This section collects maximum atomic spin moment and mean nearest-neighbour distance for 8 crystals that contain titanium. All values are my own PBE results from the unnamed code.

| crystal | max. spin moment of an atom (μB) | mean nearest-neighbour distance (Å) |
|---|---|---|
| Ti2MnOs (Heusler) | 0.7 | 2.6375 |
| Ti4CrFe2Ir (R3m) | 0.4 | 2.5451 |
| TiMoN2 (P-3m1) | 0.3 | 2.1474 |
| TiRuPb2O6 (Fm-3m) | 1.1 | 2.1469 |
| Ti3InO6 (R3) | 0.7 | 2.0200 |
| TiTaO4 (I4_1md) | 0.5 | 1.9996 |
| HfTi2NbO8 (Cmm2) | 0.3 | 1.9929 |
| ZrTi2VO8 (C222) | 0.7 | 1.9510 |

Sorting by maximum atomic spin moment does not bring the mean nearest-neighbour distance into any clear order.